Calculated maximum atomic spin moment and gap between filled and empty levels of point defects in crystals that contain aluminium

The table below lists the maximum atomic spin moment and gap between filled and empty levels of 6 point defects in crystals that contain aluminium, as calculated with r2SCAN in VASP 6.6.1. Structural relaxation had been carried out in advance with PBE, and the resulting geometries were used as given.

```
crystal    crystal structure                                               defect  max. spin moment of an atom (μB)  gap between filled and empty levels (eV)
LaYScAlO6                 R3                           Ba-doped, cell of 40 atoms                             0.102                                      0.00
ScAlInN3                P3m1  N vacancy (next to 3 In and 3 Sc), cell of 23 atoms                             0.156                                      0.06
AlN                 wurtzite                           Sn-doped, cell of 36 atoms                             0.177                                      0.11
CdAl2O4               spinel                           Cu-doped, cell of 28 atoms                             0.699                                      0.37
AlGaO3                  C2/m                                               25% Mg                             0.173                                      0.00
AlAs             zinc blende                  Al-on-As antisite, cell of 32 atoms                             0.168                                      0.00
```

A larger maximum atomic spin moment is, for the most part, accompanied by a larger gap between filled and empty levels. This does not hold for AlGaO3 with 25% Mg and the N vacancy in ScAlInN3. The maximum atomic spin moment is 0.173 μB for AlGaO3 with 25% Mg and 0.156 μB for the N vacancy in ScAlInN3, while the gap between filled and empty levels is 0.00 eV and 0.06 eV, so the gap between filled and empty levels of AlGaO3 with 25% Mg is smaller.